**Computed degree of spin polarisation near the Fermi level and net spin moment per atom for a set of crystals that contain gallium**

The following table collects degree of spin polarisation near the Fermi level and net spin moment per atom for 6 crystals that contain gallium. These are calculated values, obtained with PBE using the unnamed code. These calculations start from structures that had been relaxed with PBEsol, not with the method used for the values themselves. The mean atomic mass follows from the formula alone, so it is not among the calculated results.

| crystal | structure | degree of spin polarisation (%) | mean atomic mass (u) | net moment per atom (μB) |
|---|---|---|---|---|
| GaCo2Pt2Ge | P-6m2 | 43 | 108.40 | 0.399 |
| Ga2FeTe4 | P-42m | 48 | 100.81 | 0.553 |
| BaTiGa4 | P6/mmm | 30 | 77.35 | 0.209 |
| MnGaFeAs | P2_1 | 57 | 63.86 | 0.755 |
| MnGaNi2 | Heusler | 33 | 60.51 | 1.015 |
| GaFe3 | Cu3Au type | 14 | 59.31 | 1.723 |

Crystals with a higher mean atomic mass tend to have a smaller net spin moment per atom. The tendency is not without exceptions. Compare GaCo2Pt2Ge with BaTiGa4: the mean atomic mass of GaCo2Pt2Ge, 108.40 u, is higher than the 77.35 u of BaTiGa4, and yet the net spin moment per atom of GaCo2Pt2Ge, 0.399 μB, is larger than that of BaTiGa4, 0.209 μB.